I ran PBEsol calculations in VASP for 16 crystals of four elements, and the table gives their effective electron mass, mean nearest-neighbour distance and formation energy.

| crystal | structure | electron mass (mₑ) | mean nearest-neighbour distance (Å) | formation energy (eV/atom) |
|---|---|---|---|---|
| SiGe2Sn3N8 | Pm | 0.21 | 1.867 | −0.1164 |
| GaCd2AgTe4 | I-42m | 0.05 | 2.696 | −0.2968 |
| Cd5PbTeSe5 | Cm | 0.33 | 2.667 | −0.4630 |
| Li4Mg4Bi3As | P-43m | 0.06 | 2.791 | −0.4931 |
| ZnCd3SeS3 | Pm | 0.11 | 2.438 | −0.6389 |
| Zn4CdSe3S2 | R3m | 0.11 | 2.388 | −0.6779 |
| Na2ZnSnO4 | P-1 | 0.29 | 2.163 | −1.7095 |
| BaSn3Pb2O9 | P4/mmm | 0.22 | 2.211 | −1.7510 |
| Li3GaIn2O6 | C2/m | 0.35 | 2.077 | −1.8768 |
| Mg3ZnSO3 | Amm2 | 0.27 | 2.159 | −1.9708 |
| AlGaB2O6 | R32 | 0.69 | 1.497 | −2.5260 |
| Na3TaNb2O9 | Amm2 | 0.45 | 2.036 | −2.6308 |
| Mg2ZrHfO6 | P4/mmm | 0.24 | 2.187 | −2.6554 |
| Ba2GePbF12 | C2/m | 1.23 | 2.050 | −2.9098 |
| Y2AlGaO6 | P-6m2 | 0.44 | 1.959 | −3.0983 |
| Ba3ZrTi2O9 | P4mm | 0.63 | 2.151 | −3.2616 |

- Of the crystals in the table, SiGe2Sn3N8 has the highest formation energy, at −0.1164 eV/atom, and Ba3ZrTi2O9 has the lowest formation energy, at −3.2616 eV/atom.
- Where the formation energy is higher, the effective electron mass is mostly smaller.
- The tendency does not hold for Cd5PbTeSe5 and BaSn3Pb2O9. With −0.4630 eV/atom against −1.7510 eV/atom, Cd5PbTeSe5 has the higher formation energy, but its effective electron mass, 0.33 mₑ, is larger than that of BaSn3Pb2O9, 0.22 mₑ.
- I found a further exception in Li3GaIn2O6 and Mg2ZrHfO6. The formation energy of Li3GaIn2O6 is higher (−1.8768 eV/atom versus −2.6554 eV/atom for Mg2ZrHfO6), but its effective electron mass is larger than that of Mg2ZrHfO6 (0.35 mₑ versus 0.24 mₑ).
- For the crystals that contain oxygen, 9 in all, the mean formation energy comes to −2.3867 eV/atom, against −0.7994 eV/atom for the remaining ones.